Crystals of four elements: densities of states near the Fermi level

VASP 6.6.1 calculations at the rSCAN level provide the densities of states near the Fermi level listed here for 16 crystals of four elements. Relaxation of the structures had been done with PBE in advance. The mean atomic mass is not a calculated result but follows from the formula.

| crystal | structure | DOS within 0.2 eV of the Fermi level (states/eV per atom) | mean atomic mass (u) |
|---|---|---|---|
| Al2In3BiAs4 | R3m | 0.075 | 90.7 |
| AlIn4AsN4 | Imm2 | 0.130 | 61.7 |
| NbMoCN | P3m1 | 0.162 | 53.7 |
| Sr2TiNbO6 | P4/mmm | 0.204 | 41.2 |
| ZrHf2CN2 | I4/mmm | 0.239 | 81.4 |
| TiInCN | P4/mmm | 0.286 | 47.2 |
| La2VMnO6 | P4/mmm | 0.287 | 48.0 |
| TiAlBi2O6 | P4/mmm | 0.297 | 58.9 |
| GaIn3Ag3Au | Amm2 | 0.314 | 116.8 |
| Sr2NbRuO6 | I4/m | 0.318 | 46.5 |
| La2Ga3Ir2Sb3 | Cm | 0.321 | 123.7 |
| Ca2TiMoO6 | I4/m | 0.321 | 32.0 |
| Li2ScTaRh4 | R-3m | 0.437 | 81.4 |
| CdHg3Te2S2 | P4/mmm | 0.458 | 129.2 |
| Hf2NbMoC4 | Cmm2 | 0.671 | 74.2 |
| K2NaWF6 | Fm-3m | 1.645 | 39.9 |

There is no clear link between density of states near the Fermi level and mean atomic mass among these crystals. The density of states near the Fermi level of Sr2NbRuO6 is 0.318 states/eV per atom, close to the 0.321 states/eV per atom of La2Ga3Ir2Sb3, yet the mean atomic mass is 46.5 u against 123.7 u.